For 6 crystals of space group P6/mmm, we calculate the c-axis product of resistivity and mean free path, elastic constant C11 and Young's modulus with r2SCAN, running the calculations in the unnamed code, and collect the results in the table below.

| crystal | c-axis product of resistivity and mean free path (×10⁻¹⁶ Ω m²) | C11 (GPa) | Young's modulus (GPa) |
|---|---|---|---|
| LuB2 | 12.32 | 442.3 | 411.6 |
| YB2 | 15.07 | 367.7 | 359.4 |
| CaPd5 | 6.60 | 187.9 | 141.3 |
| MgCu2 | 7.30 | 181.4 | 106.3 |
| LiCu2 | 6.99 | 155.4 | 63.7 |
| LaCu2 | 15.71 | 108.7 | 47.0 |

The largest c-axis product of resistivity and mean free path belongs to LaCu2 (15.71 ×10⁻¹⁶ Ω m²) and the smallest to CaPd5 (6.60 ×10⁻¹⁶ Ω m²). This set of crystals reveals no clear connection between the c-axis product of resistivity and mean free path and the elastic constant C11.